Point defects in crystals that contain sulfur: calculated gap between filled and empty levels and outward shift of the neighbours

The values of gap between filled and empty levels and outward shift of the neighbours below were calculated, not measured. They cover 6 point defects in crystals that contain sulfur and were obtained with AM05 in SIESTA.

| crystal | crystal structure | defect | gap between filled and empty levels (eV) | mean outward shift of neighbours (Å) |
|---|---|---|---|---|
| Rb2S | antifluorite | S vacancy, cell of 23 atoms | 0.7 | 0.1 |
| CdPbSeS | R3m | S-on-Pb antisite, cell of 28 atoms | 0.6 | 0.0 |
| SnS2 | – | S-on-Sn antisite, sheet, cell of 36 atoms | 1.4 | -0.1 |
| Bi3SbS6 | – | S vacancy (site 3 of 6), sheet, cell of 29 atoms | 1.0 | -0.2 |
| Mg4CdS5 | R3m | S vacancy (site 4 of 5), cell of 29 atoms | 2.4 | -0.3 |
| CdS | zinc blende | S vacancy, cell of 31 atoms | 1.9 | -0.5 |

The gap between filled and empty levels ranges from 0.6 eV for the S-on-Pb antisite in CdPbSeS to 2.4 eV for the S vacancy in Mg4CdS5. Crystals with a larger gap between filled and empty levels mostly have a smaller outward shift of the neighbours. One exception involves the S vacancy in Rb2S and the S-on-Pb antisite in CdPbSeS. Of the two, the S vacancy in Rb2S has the larger gap between filled and empty levels, 0.7 eV to 0.6 eV. Its outward shift of the neighbours, at 0.1 Å, is larger than the 0.0 Å of the S-on-Pb antisite in CdPbSeS. Averaged over the 3 crystals that contain cadmium, the gap between filled and empty levels is 1.6 eV. The remaining crystals give 1.0 eV.